**Table of lattice parameter a and density for crystals of space group P4/mmm that contain tellurium**

Calculated values of lattice parameter a and density are given for 18 crystals of space group P4/mmm that contain tellurium. All calculations were carried out in SevenNet 0.13.0 at the SevenNet-l3i5 level.

```json
[
  {"crystal": "Zn6TeSe2S3", "a (Å)": 3.7954, "density (g/cm³)": 5.633},
  {"crystal": "Pb2TeSe", "a (Å)": 4.5361, "density (g/cm³)": 7.829},
  {"crystal": "Cd6TeSe2S3", "a (Å)": 4.0548, "density (g/cm³)": 6.268},
  {"crystal": "MnCrTe2", "a (Å)": 4.0452, "density (g/cm³)": 6.366},
  {"crystal": "LaTiTeO2", "a (Å)": 4.1886, "density (g/cm³)": 6.077},
  {"crystal": "TlBiTeSe", "a (Å)": 4.4390, "density (g/cm³)": 8.146},
  {"crystal": "Sn6TeSe2S3", "a (Å)": 4.2558, "density (g/cm³)": 5.577},
  {"crystal": "GaAuTe2", "a (Å)": 5.8777, "density (g/cm³)": 8.601},
  {"crystal": "MnZnTe2", "a (Å)": 4.0628, "density (g/cm³)": 6.567},
  {"crystal": "Sn2Pb2TeSe2S", "a (Å)": 4.3966, "density (g/cm³)": 6.795},
  {"crystal": "SnPbTeSe", "a (Å)": 4.4940, "density (g/cm³)": 6.961},
  {"crystal": "GaInTe2", "a (Å)": 4.3513, "density (g/cm³)": 6.280},
  {"crystal": "Sn2TeSe", "a (Å)": 4.4113, "density (g/cm³)": 6.082},
  {"crystal": "Mg2TeS", "a (Å)": 3.9930, "density (g/cm³)": 3.878},
  {"crystal": "Ge2TeS", "a (Å)": 4.0710, "density (g/cm³)": 5.284},
  {"crystal": "Pb2TeS", "a (Å)": 4.4741, "density (g/cm³)": 7.561},
  {"crystal": "Sn2TeS", "a (Å)": 4.3407, "density (g/cm³)": 5.720},
  {"crystal": "Ge6TeSe2S3", "a (Å)": 3.9886, "density (g/cm³)": 5.046}
]
```

The density and the lattice parameter a largely increase together: the larger the lattice parameter a, the higher the density in most cases. Against this tendency, the density of Sn6TeSe2S3 (5.577 g/cm³) is lower than that of MnCrTe2 (6.366 g/cm³), even though the lattice parameter a of Sn6TeSe2S3 (4.2558 Å) is larger than that of MnCrTe2 (4.0452 Å). The lattice parameter a of MnZnTe2 is 4.0628 Å and that of Mg2TeS is 3.9930 Å, so the two are close in this respect. Their density, however, is 6.567 g/cm³ and 3.878 g/cm³ respectively.